# Table of band gap, mean nearest-neighbour distance and electron affinity for a set of films with (11-20) faces

Listed below are the band gap, mean nearest-neighbour distance and electron affinity of 7 films with (11-20) faces. All values are calculated, with PBE as the method and VASP as the program.

| crystal | crystal structure | film | band gap (eV) | mean nearest-neighbour distance (Å) | electron affinity (eV) |
|---|---|---|---|---|---|
| GaBSb2(11-20) | R3m | 8.1 Å | 0.30 | 2.374 | 4.31 |
| ScCuTe2(11-20) | P3m1 | 6.4 Å | 0.50 | 2.655 | 4.38 |
| Al3In2Sb4As(11-20) | R3m | 8.9 Å | 0.87 | 2.668 | 3.96 |
| BaSrF4(11-20) | R-3m | 4.3 Å | 5.72 | 2.455 | 1.14 |
| NaCaLaI6(11-20) | P312 | 4.0 Å | 2.30 | 3.027 | 3.74 |
| ScAlN2(11-20) | R3m | 6.6 Å | 1.94 | 1.905 | 2.35 |
| BP(11-20) | wurtzite | 4.8 Å | 0.22 | 1.903 | 5.54 |

Crystals with a larger band gap tend to have a smaller electron affinity, although the relation is not strict. This does not hold for ScCuTe2(11-20) and GaBSb2(11-20). The band gap is 0.50 eV for ScCuTe2(11-20) and 0.30 eV for GaBSb2(11-20), while the electron affinity is 4.38 eV and 4.31 eV, so the electron affinity of ScCuTe2(11-20) is larger.